Computed band gaps for crystals with the wurtzite structure

Calculated values of the band gaps are reported for 9 crystals with the wurtzite structure. Quantum ESPRESSO was used throughout, with PBEsol as the method. The atomic positions and cell parameters had been optimized with PBE before these calculations were performed. Unlike the other columns, the mean atomic mass is determined by the composition alone and was not calculated.

```
crystal  mean atomic mass (u)  band gap (eV)
BN                       12.4           4.98
AlN                      20.5           3.96
ZnS                      48.7           1.94
GaN                      41.9           1.67
CuCl                     49.5           0.43
NbN                      53.5           0.00
SiPb                    117.6           0.00
GaSb                     95.7           0.00
InN                      64.4           0.00
```

The series BN 4.98 eV, AlN 3.96 eV, GaN 1.67 eV, InN 0.00 eV differs by a single element taken from successive rows of one group, and the band gap falls at every step. On the whole, crystals with a higher mean atomic mass are found to have a smaller band gap. Contrary to this tendency, ZnS has a higher mean atomic mass than GaN (48.7 u against 41.9 u), while its band gap is larger (1.94 eV against 1.67 eV).